### Values of density and band gap for a set of crystals of space group I4/mcm

The table lists the density and band gap of 8 crystals of space group I4/mcm, calculated with PBEsol in the unnamed code. The mean atomic mass comes straight from the formula. It is not an output of the calculations.

```
crystal  mean atomic mass (u)  density (g/cm³)  band gap (eV)
Pb                     207.20            10.90            0.0
Pb2Au                  203.79            13.34            0.0
Sb                     121.76             6.23            0.0
KTlSe2                 100.36             5.88            1.1
Sr                      87.62             2.61            0.0
SrHfO3                  62.82             7.72            4.1
SrZrO3                  45.37             5.50            3.7
SrTiO3                  36.70             5.18            2.0
```

Now follow one group of the periodic table: SrTiO3 2.0 eV, SrZrO3 3.7 eV, SrHfO3 4.1 eV. Only one element changes, moving down the group. The band gap rises at each step. Now compare band gap and mean atomic mass. Crystals with a larger band gap mostly have a lower mean atomic mass. This is a tendency, not a strict rule. Here is a case that breaks the rule. SrHfO3 has a band gap of 4.1 eV, SrTiO3 one of 2.0 eV. So the band gap is larger for SrHfO3. Its mean atomic mass is 62.82 u, though, and that is higher than 36.70 u for SrTiO3.

Band gaps calculated with PBEsol are usually smaller than measured ones.